Density, entropy at 298 K and volume per atom across crystals that contain sodium

We report density, entropy at 298 K and volume per atom of 9 crystals that contain sodium, all computed with PBE using VASP.

| crystal | structure | density (g/cm³) | entropy at 298 K (J/(K·mol of atoms)) | volume per atom (Å³) |
|---|---|---|---|---|
| NaLi3 | Fm-3m | 0.74 | 33.62 | 24.423 |
| Na2S | antifluorite | 1.84 | 32.43 | 23.512 |
| KNa3Cl4 | Pm-3m | 2.01 | 40.82 | 25.800 |
| NaCl | rock salt | 2.10 | 36.84 | 23.068 |
| Na2O | antifluorite | 2.35 | 25.67 | 14.589 |
| KNa3F4 | Pm-3m | 2.52 | 32.26 | 15.172 |
| NaF | rock salt | 2.69 | 26.56 | 12.949 |
| NaBr | rock salt | 3.11 | 44.56 | 27.495 |
| NaI | rock salt | 3.57 | 50.11 | 34.817 |

- Crystals with a higher entropy at 298 K mostly have a larger volume per atom as well.
- One departure: NaCl exceeds NaLi3 in entropy at 298 K (36.84 J/(K·mol of atoms) against 33.62 J/(K·mol of atoms)), while its volume per atom of 23.068 Å³ is smaller than the 24.423 Å³ of NaLi3.
- With only one element changing down its group, the entropy at 298 K climbs throughout: NaF 26.56 J/(K·mol of atoms), NaCl 36.84 J/(K·mol of atoms), NaBr 44.56 J/(K·mol of atoms), NaI 50.11 J/(K·mol of atoms).
- The entropy at 298 K ranges from 25.67 J/(K·mol of atoms) for Na2O to 50.11 J/(K·mol of atoms) for NaI.